Results for crystals of two elements: bulk moduli

The table gives bulk moduli of 14 crystals of two elements. These are calculated values, obtained with r2SCAN+rVV10 in the unnamed code. Unlike the other columns, mean atomic mass is not a calculated value. It is set by the formula.

```
crystal	mean atomic mass (u)	bulk modulus (GPa)
RuO2 (rutile)	44	287
MgZn2 (P6_3/mmc)	52	78
NiF2 (rutile)	32	131
RuAl (CsCl type)	64	225
NiTi (CsCl type)	53	178
GeO2 (rutile)	35	252
K2O (antifluorite)	31	34
TiCo (CsCl type)	53	198
BeO (wurtzite)	13	228
NaBr (rock salt)	51	24
PtAl2 (fluorite)	83	144
NiAl (CsCl type)	43	180
LuN (rock salt)	94	190
MoPt2 (Immm)	162	304
```

The bulk modulus of MoPt2 is the highest in the set (304 GPa). The bulk modulus of NaBr is the lowest (24 GPa). There is no clear trend between the mean atomic mass and the bulk modulus here.